Crystals of space group I-4m2: density of states near the Fermi level, volume per atom and formation energy

I calculated the density of states near the Fermi level, volume per atom and formation energy of 13 crystals of space group I-4m2 with PBE, using CP2K, and the values are collected in the table below.

```
crystal      DOS within 0.2 eV of the Fermi level (states/eV per atom)  volume per atom (Å³)  formation energy (eV/atom)
GaPb                                                              0.60                26.867                       0.166
SnBi                                                              0.54                32.114                       0.069
ZrCoNiSi2                                                         0.54                13.758                      -0.781
NiPtSi                                                            0.53                14.256                      -0.554
GeSn                                                              0.46                24.264                       0.177
HfPdRuSi2                                                         0.41                15.603                      -0.683
ZrHfTi2N4                                                         0.40                10.812                      -1.807
Al2InSbN2                                                         0.38                17.583                      -0.133
HfPtRuSi2                                                         0.36                15.677                      -0.782
Ni3Pt3Si2Ge                                                       0.34                14.783                      -0.452
PdPtGe                                                            0.29                17.137                      -0.385
GaGeSbS4                                                          0.19                21.663                      -0.188
InGeSbS4                                                          0.14                23.040                      -0.229
```

GaPb comes out on top in density of states near the Fermi level at 0.60 states/eV per atom, while InGeSbS4 sits at the bottom with 0.14 states/eV per atom. In this table, density of states near the Fermi level does not follow formation energy in any consistent direction. Split by whether they contain antimony, the crystals give mean densities of states near the Fermi level of 0.24 states/eV per atom (those 3) and 0.45 states/eV per atom (the rest).

Keep in mind that volumes from PBE tend to be a little larger than measured ones, which makes the densities slightly too low.